Below are the entropy at 298 K, Young's modulus and density of 9 crystals of two elements. They were calculated with PBEsol. The program was Quantum ESPRESSO.

| crystal | entropy at 298 K (J/(K·mol of atoms)) | Young's modulus (GPa) | density (g/cm³) |
|---|---|---|---|
| ZrZn (CsCl type) | 36 | 133 | 7.3 |
| BaSr3 (Fm-3m) | 57 | 16 | 3.1 |
| BP (wurtzite) | 10 | 372 | 3.0 |
| OsP4 (P2_1/c) | 19 | 286 | 6.8 |
| PtSn2 (fluorite) | 43 | 75 | 10.7 |
| YAl2 (cubic Laves) | 28 | 153 | 4.0 |
| FeSi (CsCl type) | 19 | 322 | 6.8 |
| Al2Ru (Fddd) | 22 | 275 | 6.3 |
| IrO2 (rutile) | 16 | 279 | 11.8 |

The highest density belongs to IrO2. The lowest density belongs to BP. The Young's modulus does not follow the density in any clear way here.